For 7 crystals of space group P3m1, the volume per atom and elastic constant C33 were calculated with PBEsol, using VASP, and are collected in the table.

| crystal | volume per atom (Å³) | C33 (GPa) |
|---|---|---|
| Mg2CdTe2Se | 31.2 | 65 |
| CaMg2BiP | 25.1 | 77 |
| Cd3HgTe2S2 | 29.5 | 81 |
| AlIn2Sb2P | 29.6 | 101 |
| GaIn2As2N | 21.8 | 151 |
| ScInO3 | 11.7 | 171 |
| Si3Ge | 20.6 | 201 |

Where the elastic constant C33 is higher, the volume per atom is usually smaller. One exception is given by AlIn2Sb2P and CaMg2BiP, with values of elastic constant C33 of 101 GPa and 77 GPa and values of volume per atom of 29.6 Å³ and 25.1 Å³. Here the crystal with the higher elastic constant C33, AlIn2Sb2P, has the larger volume per atom. The volume per atom ranges from 11.7 Å³ for ScInO3 to 31.2 Å³ for Mg2CdTe2Se.